Calculated formation energy, mean nearest-neighbour distance, density of states near the Fermi level and density of crystals of space group R-3m that contain silicon

This table gives calculated values, not measured ones: the formation energy, mean nearest-neighbour distance, density of states near the Fermi level and density of 6 crystals of space group R-3m that contain silicon, obtained with PBEsol in VASP.

| crystal | formation energy (eV/atom) | mean nearest-neighbour distance (Å) | DOS within 0.2 eV of the Fermi level (states/eV per atom) | density (g/cm³) |
|---|---|---|---|---|
| MgSiSb2 | 0.03 | 2.821 | 0.5 | 5.2 |
| Li2Si | −0.22 | 2.496 | 0.2 | 1.4 |
| CoPtSi2Ge2 | −0.40 | 2.369 | 0.2 | 8.3 |
| CoPtSi4 | −0.56 | 2.319 | 0.2 | 7.2 |
| CoPdSi4 | −0.45 | 2.317 | 0.2 | 5.5 |
| CoNiSi4 | −0.56 | 2.291 | 0.2 | 5.0 |

Replacing one element by the next heavier one in its group gives no steady trend in the formation energy: CoNiSi4 −0.56 eV/atom, CoPdSi4 −0.45 eV/atom, CoPtSi4 −0.56 eV/atom. The table shows a tendency for the formation energy to increase along with the mean nearest-neighbour distance. Counter to this tendency, the formation energy of CoPtSi4 (−0.56 eV/atom) is lower than that of CoPdSi4 (−0.45 eV/atom), even though the mean nearest-neighbour distance of CoPtSi4 is larger (2.319 Å vs 2.317 Å).